Below you will find 9 crystals that contain gadolinium, together with their maximum atomic spin moments. These numbers were calculated using FLEUR and PBE. The crystal structures used here had already been relaxed with PBEsol, which is a different method. Bear in mind that the mean atomic mass needs no calculation of this kind, since it comes straight from the formula.

| crystal | structure | max. spin moment of an atom (μB) | mean atomic mass (u) |
|---|---|---|---|
| GdZnTl | P6_3/mmc | 7.067 | 142.3 |
| Gd2GaAu2Bi | P-6m2 | 7.001 | 164.5 |
| GdNiBi | half-Heusler | 6.966 | 141.6 |
| GdAs | rock salt | 6.962 | 116.1 |
| GdScIr4 | F-43m | 6.955 | 161.8 |
| LiGdSe2 | R-3m | 6.925 | 80.5 |
| Gd2O3 | C2/m | 6.887 | 72.5 |
| GdZnPO | R-3m | 6.876 | 67.4 |
| GdScFe4 | F-43m | 6.758 | 70.9 |

In most cases, a crystal whose maximum atomic spin moment is larger also has a higher mean atomic mass. Compared with GdScIr4, GdNiBi has the larger maximum atomic spin moment (6.966 μB against 6.955 μB), yet its mean atomic mass of 141.6 u is lower than the 161.8 u of GdScIr4.